For 6 crystals with the wurtzite structure, the mean nearest-neighbour distance and lattice parameter c were calculated with Tersoff using LAMMPS 22 Jul 2025, and the results are collected in the table below. Note on the mean atomic mass: it follows from the composition and is not an output of the calculations.

\begin{tabular}{lrrr}
\hline
crystal & mean nearest-neighbour distance (Å) & mean atomic mass (u) & c (Å) \\
\hline
BeO & 1.6888 & 12.51 & 4.5034 \\
SiC & 1.8876 & 20.05 & 5.0337 \\
ZnO & 1.9711 & 40.69 & 5.2564 \\
GaN & 1.9479 & 41.87 & 5.1943 \\
SiGe & 2.3996 & 50.36 & 6.3989 \\
GaAs & 2.4477 & 72.32 & 6.5272 \\
\hline
\end{tabular}

Ordering the crystals by lattice parameter c gives exactly the same sequence as ordering them by mean nearest-neighbour distance, without exception. The mean nearest-neighbour distance ranges from 1.6888 Å for BeO to 2.4477 Å for GaAs.